Computed minimum optical phonon frequency and mean nearest-neighbour distance of crystals of space group P3m1 that contain nitrogen

For 6 crystals of space group P3m1 that contain nitrogen, the minimum optical phonon frequency and mean nearest-neighbour distance given here were obtained from calculations with r2SCAN, performed in VASP.

```
crystal    min. optical phonon at Γ (cm⁻¹)  mean nearest-neighbour distance (Å)
ScAlIn2N4                               70                                2.039
ScGaIn2N4                               70                                2.065
ScIn3N4                                 68                                2.141
YAl2GaN4                                61                                1.945
In3P2N                                  47                                2.362
ScIn2BN4                              −362                                1.927
```

The largest mean nearest-neighbour distance in the table belongs to In3P2N, with 2.362 Å. The smallest mean nearest-neighbour distance is that of ScIn2BN4, with 1.927 Å. Within this table, the mean nearest-neighbour distance and the minimum optical phonon frequency show no clear relation to each other.

In the table of phonon frequencies, a negative value denotes an imaginary frequency, which indicates that the structure is not stable in this form.